## Crystals of space group R-3m: band gaps

For 13 crystals of space group R-3m, the band gaps were calculated with PBE, using GPAW. The results are given in the following table. Structural relaxation had been carried out separately, with PBEsol, prior to these calculations. Unlike the other columns, the mean atomic mass was derived from the formula of each crystal rather than calculated.

\begin{tabular}{lrr}
\hline
crystal & band gap (eV) & mean atomic mass (u) \\
\hline
ZrTiO4 & 1.60 & 34 \\
RbScS2 & 1.71 & 49 \\
Nb2SiC & 0.00 & 56 \\
CoRu & 0.00 & 80 \\
WMo & 0.00 & 140 \\
Fe6AgSn4 & 0.00 & 83 \\
NaLiSb2F12 & 5.03 & 31 \\
AgAuCl2 & 0.00 & 94 \\
LiAgSb2F12 & 1.83 & 37 \\
AgHF2 & 1.52 & 37 \\
NaLaS2 & 2.56 & 57 \\
AlAgO2 & 1.56 & 42 \\
CsPt2Se3 & 1.02 & 127 \\
\hline
\end{tabular}

The band gap and the mean atomic mass tended to move in opposite directions: where the band gap was larger, the mean atomic mass was usually lower. This did not hold for NaLaS2 and AgHF2. The band gap of NaLaS2, 2.56 eV, exceeded that of AgHF2, 1.52 eV, but the mean atomic mass of NaLaS2 was higher, at 57 u against 37 u. Separating the 3 crystals that contain fluorine from the others gave a mean band gap of 2.79 eV for the former and 0.84 eV for the latter.